Table of lattice parameter b and effective electron mass for crystals of space group Pmn2_1 that contain sulfur

Using r2SCAN as implemented in the unnamed plane-wave code, the lattice parameter b and effective electron mass were computed for 7 crystals of space group Pmn2_1 that contain sulfur. The table summarizes these values.

```
crystal    b (Å)  electron mass (mₑ)
ZnAg2SnS4   7.17               0.154
ZnAg2SiS4   7.05               0.228
Ag3PS4      6.89               0.239
Li2ZnSiS4   6.80               0.315
Zr2SO3      6.20               0.519
Li3PS4      6.58               0.853
TiZnCu2S4   6.47               1.836
```

As a rule, though not without exceptions, the crystals whose lattice parameter b is larger are those whose effective electron mass is smaller. A case that does not fit is that of Li3PS4 and Zr2SO3. The lattice parameter b is 6.58 Å for Li3PS4 and 6.20 Å for Zr2SO3, and the effective electron mass is 0.853 mₑ and 0.519 mₑ, so the crystal with the larger lattice parameter b here has the larger effective electron mass. The largest lattice parameter b in the table belongs to ZnAg2SnS4 (7.17 Å), while Zr2SO3 has the smallest (6.20 Å). If the table is divided into the 3 crystals that contain silver and the others, the mean lattice parameter b of the two groups is 7.04 Å and 6.51 Å respectively.